## Results for crystals with the Heusler structure that contain indium: lattice parameter a and maximum zone-centre phonon frequency without LO shift

Values of lattice parameter a and maximum zone-centre phonon frequency without LO shift were calculated for 14 crystals with the Heusler structure that contain indium using PBE in VASP 6.6.1 and are tabulated here.

```
crystal  a (Å)  max. phonon at Γ, no LO shift (cm⁻¹)
InSn2Sb   7.66                                    78
ScInSn2   7.45                                   100
LuInAu2   6.93                                   110
In2NiSn   7.07                                   111
YInAu2    7.00                                   139
LuInCu2   6.57                                   153
Zr2HfIn   7.08                                   166
CaInAu2   7.06                                   184
MgInAg2   6.77                                   188
MnInNi2   6.06                                   216
MgInPd2   6.49                                   235
MgInNi2   6.19                                   272
LiInAg2   6.64                                   278
Li2MgIn   6.71                                   323
```

The largest and smallest values of lattice parameter a are found for InSn2Sb (7.66 Å) and MnInNi2 (6.06 Å) respectively. In general, a larger lattice parameter a goes with a lower maximum zone-centre phonon frequency without LO shift in this table. One exception is Zr2HfIn compared with LuInAu2. Its lattice parameter a of 7.08 Å exceeds the 6.93 Å of LuInAu2, while its maximum zone-centre phonon frequency without LO shift of 166 cm⁻¹ is higher than the 110 cm⁻¹ of LuInAu2. With lattice parameter a values of 6.77 Å and 6.71 Å, MgInAg2 and Li2MgIn are close in lattice parameter a. Their maximum zone-centre phonon frequency without LO shift values, 188 cm⁻¹ and 323 cm⁻¹, are not. Of the crystals listed, 3 contain tin. Their mean lattice parameter a is 7.39 Å, while the others average 6.68 Å.